## Formation energy, density and volume per atom in a set of crystals that contain scandium

What follows is a table of formation energy, density and volume per atom for 11 crystals that contain scandium, computed with MACE-MPA-0 in MACE. Keep in mind that the mean atomic mass is simply worked out from the formula.

| crystal | formation energy (eV/atom) | density (g/cm³) | volume per atom (Å³) | mean atomic mass (u) |
|---|---|---|---|---|
| ScGaN2 (R3m) | -1.0202 | 4.479 | 13.23 | 35.7 |
| ScBN2 (P4/mmm) | -0.0015 | 3.769 | 9.23 | 20.9 |
| ScAl4InN6 (P3m1) | -1.1693 | 4.023 | 12.10 | 29.3 |
| ScNiBi (half-Heusler) | -0.6277 | 8.455 | 20.47 | 104.2 |
| Sc3Ge2BiTe4Se4 (Pmm2) | -0.7885 | 5.562 | 28.05 | 94.0 |
| Na2ScInO4 (P-3m1) | -2.1353 | 3.691 | 15.17 | 33.7 |
| LaSc2BiO6 (I-42m) | -3.0066 | 6.592 | 13.45 | 53.4 |
| ScZn2Ni (Heusler) | -0.3133 | 6.542 | 14.88 | 58.6 |
| ScAu2 (I4/mmm) | -0.8176 | 12.906 | 18.82 | 146.3 |
| Lu2ScGaO6 (P-6m2) | -3.3399 | 7.346 | 12.67 | 56.1 |
| Sc2AlGa3N6 (P31m) | -1.0368 | 4.592 | 12.36 | 34.2 |

- Of all entries, Sc3Ge2BiTe4Se4 shows the largest volume per atom, 28.05 Å³, and ScBN2 the smallest, 9.23 Å³.
- There is a tendency for volume per atom and mean atomic mass to rise together: where the volume per atom is larger, the mean atomic mass is usually higher too.
- Na2ScInO4 goes against this: its volume per atom is larger than that of Lu2ScGaO6 (15.17 Å³ against 12.67 Å³), yet its mean atomic mass is lower, 33.7 u against 56.1 u.
- If you take the 3 crystals that contain bismuth, their volume per atom averages 20.66 Å³, while the rest come to 13.56 Å³.